**Table of minimum direct gaps for crystals of two elements**

The table holds calculated minimum direct gaps. It covers 13 crystals of two elements. The calculations used WC in PySCF 2.15.1. Structures: relaxed first with r2SCAN, a separate method. Mean atomic mass comes from the chemical formula alone, not from the calculations.

| crystal | structure | mean atomic mass (u) | minimum direct gap (eV) |
|---|---|---|---|
| CaO | rock salt | 28 | 3.894 |
| ZnTe | zinc blende | 96 | 1.161 |
| ScN | P6_3/mmc | 29 | 1.090 |
| Ca2Ge | Pnma | 51 | 0.250 |
| CaS | rock salt | 36 | 3.487 |
| K2S | antifluorite | 37 | 2.610 |
| YN | P6_3/mmc | 51 | 0.854 |
| ZnS | P6_3mc | 49 | 1.983 |
| MgC2 | rutile | 16 | 2.991 |
| PbSe | rock salt | 143 | 0.287 |
| SnS2 | Fd-3m | 61 | 1.255 |
| Cs3Sb | Fm-3m | 130 | 1.092 |
| Cs3Bi | Fm-3m | 152 | 0.662 |

In most cases a higher mean atomic mass goes with a smaller minimum direct gap. This is a tendency, not a law. Compare Cs3Sb and Ca2Ge. The mean atomic mass of Cs3Sb is higher: 130 u against 51 u. But its minimum direct gap is larger: 1.092 eV against 0.250 eV. Crystals that contain calcium: 3 entries, mean minimum direct gap 2.544 eV. All others: mean minimum direct gap 1.399 eV. CaO has the largest minimum direct gap in the table, 3.894 eV. Ca2Ge has the smallest minimum direct gap, 0.250 eV.